The table lists maximum atomic spin moment, defect formation energy and gap between filled and empty levels for 6 point defects in crystals that contain tantalum, all calculated at the r2SCAN level with the unnamed code.

| crystal | crystal structure | defect | max. spin moment of an atom (μB) | defect formation energy (eV) | gap between filled and empty levels (eV) |
|---|---|---|---|---|---|
| K3Ta2NbO9 | P4/mmm | F interstitial, cell of 31 atoms | 0.5 | 0.8 | 1.9 |
| NaLiTaNbO6 | R3 | Nb-on-Na antisite, cell of 40 atoms | 0.9 | 3.1 | 0.4 |
| TaCr3Ag2S8 | R-3m | Cr-on-Ag antisite, cell of 28 atoms | 3.6 | -0.6 | 0.0 |
| TaNbP2O10 | P4mm | O vacancy (site 3 of 4), cell of 27 atoms | 0.4 | 7.2 | 0.0 |
| TaCu3Se4 | P-43m | Cu-on-Ta antisite, cell of 32 atoms | 0.3 | 4.3 | 0.0 |
| Ba2TaAlO6 | P4/mmm | Ba vacancy, cell of 39 atoms | 0.3 | 8.9 | 0.0 |

The defect formation energy mostly runs against the maximum atomic spin moment here, with some exceptions. Compare the Nb-on-Na antisite in NaLiTaNbO6 with the F interstitial in K3Ta2NbO9. The maximum atomic spin moment of the Nb-on-Na antisite in NaLiTaNbO6 is 0.9 μB, that of the F interstitial in K3Ta2NbO9 0.5 μB, and yet the defect formation energy of the Nb-on-Na antisite in NaLiTaNbO6 (3.1 eV) is higher than that of the F interstitial in K3Ta2NbO9 (0.8 eV). Of all entries, the Ba vacancy in Ba2TaAlO6 has the highest defect formation energy (8.9 eV) and the Cr-on-Ag antisite in TaCr3Ag2S8 the lowest (-0.6 eV). Defect energies are for neutral defects, with atoms exchanged with the pure elements.